### Results for crystals that contain gallium: elastic constant C11, minimum direct gap and Young's modulus

Calculated elastic constant C11, minimum direct gap and Young's modulus are given for 12 crystals that contain gallium. The calculations used PBEsol and were run in the unnamed code.

```
crystal       structure  C11 (GPa)  minimum direct gap (eV)  Young's modulus (GPa)
GaN           rock salt        359                      2.8                    381
AlGa5N6            P3m1        350                      2.1                    274
GaN         zinc blende        270                      1.7                    267
Sc2GaIn2N5         R-3m        373                      1.7                    257
GaInO3               R3        318                      1.7                    185
Ga2BSbAs2          P3m1        154                      0.7                    128
Al3Ga2InP6         P3m1        145                      1.1                    111
BaGaBO3F2         P-62c        161                      5.4                    102
Ga3CuP2Se2        P-4m2        140                      0.4                    102
AlGaSbP             R3m        124                      0.4                     95
GaInCdTe4           I-4         43                      0.9                     41
MgGaInTe4           I-4         40                      1.2                     38
```

The elastic constant C11 ranges from 40 GPa for MgGaInTe4 to 373 GPa for Sc2GaIn2N5. Crystals with a higher elastic constant C11 tend to have a higher Young's modulus as well, though not in every case.

The tendency does not hold for Sc2GaIn2N5 compared with AlGa5N6. With a higher elastic constant C11 (373 GPa, against 350 GPa for AlGa5N6), Sc2GaIn2N5 has a lower Young's modulus, 257 GPa against 274 GPa. For the 4 crystals in the table that contain nitrogen, the elastic constant C11 averages 338 GPa. The remaining crystals average 141 GPa.